### Minimum direct gaps for a set of crystals that contain bismuth

This table holds the minimum direct gaps that I calculated for 13 crystals that contain bismuth. The calculations were done with LDA in FLEUR. All structures used here had first been relaxed with PBE+D3(BJ). Unlike the other values, the mean atomic mass follows from the formula alone.

| crystal | structure | mean atomic mass (u) | minimum direct gap (eV) |
|---|---|---|---|
| AlBiO3 | R3m | 56.79 | 2.811 |
| BiSCl | Pnma | 92.16 | 1.754 |
| Bi2S3 | Pnma | 102.83 | 1.163 |
| BiSBr | Pnma | 106.98 | 1.806 |
| BiSeCl | Pnma | 107.80 | 1.587 |
| InBiSe3 | R3m | 112.14 | 0.730 |
| BiIO | P4/nmm | 117.29 | 1.729 |
| InBiTeSe2 | R3m | 121.87 | 0.416 |
| BiSI | Pnma | 122.65 | 1.629 |
| BiTeCl | P6_3mc | 124.01 | 1.081 |
| Bi2Te2S | R3m | 141.04 | 0.519 |
| Bi2Te3 | R-3m | 160.15 | 0.182 |
| PbBi4Te7 | P-3m1 | 161.36 | 0.276 |

In most cases a higher mean atomic mass goes along with a smaller minimum direct gap. This does not hold for BiIO and Bi2S3. Although BiIO has the higher mean atomic mass (117.29 u against 102.83 u), its minimum direct gap of 1.729 eV is larger than that of Bi2S3, 1.163 eV. For the 5 crystals that contain tellurium, the minimum direct gap averages 0.495 eV. For all other crystals in the table it averages 1.651 eV.